The table below gives the surface energy and density of states near the Fermi level of 11 films with (0001) faces, all calculated with PBEsol in Quantum ESPRESSO.

| crystal | crystal structure | film | surface energy (J/m²) | DOS within 0.2 eV of the Fermi level (states/eV per atom) |
|---|---|---|---|---|
| ZrCu2P2(0001) | P-3m1 | 6.1 Å | 0.82 | 0.196 |
| Ga13C2(0001) | R-3m | 11.9 Å | 1.16 | 0.256 |
| Zn(0001) | hcp | 16.2 Å | 0.49 | 0.202 |
| Bi(0001) | R-3m | 7.8 Å | 0.28 | 0.127 |
| Ru3W(0001) | P6_3/mmc | 6.5 Å | 2.93 | 1.090 |
| Cd(0001) | hcp | 22.6 Å | 0.33 | 0.213 |
| Al3Ni2(0001) | P-3m1 | 9.7 Å | 1.84 | 0.252 |
| IrRu2(0001) | CdI2 type | 6.6 Å | 3.05 | 0.997 |
| In(0001) | hcp | 15.8 Å | 0.44 | 0.479 |
| Co(0001) | hcp | 5.9 Å | 2.59 | 1.143 |
| Zr3N2(0001) | R-3c | 10.4 Å | 2.66 | 0.750 |

- The surface energy is highest for IrRu2(0001) (3.05 J/m²) and lowest for Bi(0001) (0.28 J/m²).
- There is a tendency for the surface energy to be higher in crystals whose density of states near the Fermi level is higher.
- Not every pair follows the tendency. Cd(0001) has a higher density of states near the Fermi level than ZrCu2P2(0001) (0.213 states/eV per atom against 0.196 states/eV per atom), yet its surface energy of 0.33 J/m² is lower than the 0.82 J/m² of ZrCu2P2(0001).